## Calculated distance to the site's neighbours and change in volume per atom of point defects in crystals that contain tellurium

Below are the distance to the site's neighbours and change in volume per atom of 9 point defects in crystals that contain tellurium. All values were calculated with PET-OMAD-S, using UPET 0.3.1.

| crystal | crystal structure | defect | mean distance to neighbours (Å) | change in volume (%) |
|---|---|---|---|---|
| ZnTe | zinc blende | 6.25% Cl | 2.66 | −0.6 |
| Li2Cu2TeSe | P4mm | As-doped, cell of 24 atoms | 2.59 | −2.9 |
| Hg2TeSe | R3m | Ga-doped, cell of 28 atoms | 2.59 | −1.0 |
| Sb4Te3S3 | P1 | Hf-doped, cell of 30 atoms | 2.73 | 1.7 |
| In2PTe | R-3m | Se-doped, cell of 28 atoms | 2.89 | 1.3 |
| Pb2TeSe | R-3m | As-doped, cell of 28 atoms | 2.98 | −0.5 |
| PdTe2 | Pa-3 | Cu-doped, cell of 24 atoms | 2.70 | −0.4 |
| Ge2TeS | Cm | I-doped, −2% biaxial strain in the (100) plane, cell of 36 atoms | 2.95 | 1.9 |
| HgCdTe2 | P-4m2 | 12.5% In | 2.83 | 0.7 |

A larger change in volume per atom generally goes with a larger distance to the site's neighbours. An exception: Hf-doped Sb4Te3S3, with a larger change in volume per atom than As-doped Pb2TeSe (1.7 % against −0.5 %), has a distance to the site's neighbours of 2.73 Å, which is smaller than the 2.98 Å of As-doped Pb2TeSe.